### Band gaps for a set of crystals that contain gallium

The following table gives calculated values for 8 crystals that contain gallium: the band gaps, obtained with r2SCAN+SOC in the unnamed code. Before these calculations, the structures had been relaxed with r2SCAN. Unlike the other columns, the mean atomic mass comes from the formula alone and was not calculated.

| crystal | mean atomic mass (u) | band gap (eV) |
|---|---|---|
| AlGa4Sb4N (R3m) | 80.69 | 0.000 |
| AlGa2Cd3Bi3Te3 (Cm) | 126.12 | 0.000 |
| Ga3In2Sb5 (I-4m2) | 104.76 | 0.000 |
| Ga3In2As5 (I-4m2) | 81.34 | 0.300 |
| Ga3In2N5 (I-4m2) | 50.88 | 0.861 |
| Ga3In2P5 (I-4m2) | 59.37 | 1.473 |
| AlGa2N3 (C2/m) | 34.74 | 1.506 |
| Al3Ga2As5 (I-4m2) | 59.50 | 1.522 |

On the whole, the mean atomic mass and the band gap move in opposite directions: where the mean atomic mass is higher, the band gap is mostly smaller. Compare Al3Ga2As5 with Ga3In2N5: the mean atomic mass is higher for Al3Ga2As5 (59.50 u) than for Ga3In2N5 (50.88 u), while the band gap of Al3Ga2As5 (1.522 eV) is larger than that of Ga3In2N5 (0.861 eV). This is an exception to the tendency.